Calculated values of lattice parameter a and minimum direct gap across crystals of space group C222

Using r2SCAN+rVV10 as implemented in the unnamed code, we computed the lattice parameter a and minimum direct gap of 7 crystals of space group C222. The table below summarizes these values. The mean atomic mass in the table is not a calculated result, but follows directly from the chemical formula.

```
crystal  a (Å)  mean atomic mass (u)  minimum direct gap (eV)
ZrSi2O6  5.156                 27.04                    5.706
Si2GeO6  5.110                 24.98                    5.412
TiGe2O6  5.383                 32.12                    4.842
Ge2CO6   5.001                 28.14                    4.280
Si2SnO6  5.184                 30.10                    3.957
Ge2SnO6  5.464                 40.00                    3.280
ZrTi3O8  5.410                 30.23                    2.649
```

There is a broad tendency for the lattice parameter a to be larger in crystals whose mean atomic mass is higher. An exception is TiGe2O6: its mean atomic mass is higher than that of ZrTi3O8 (32.12 u against 30.23 u), yet its lattice parameter a is smaller (5.383 Å against 5.410 Å).

The lattice parameter a ranges from 5.001 Å for Ge2CO6 up to 5.464 Å for Ge2SnO6. For the 3 crystals that contain silicon, the mean lattice parameter a comes to 5.150 Å, against 5.315 Å for all others.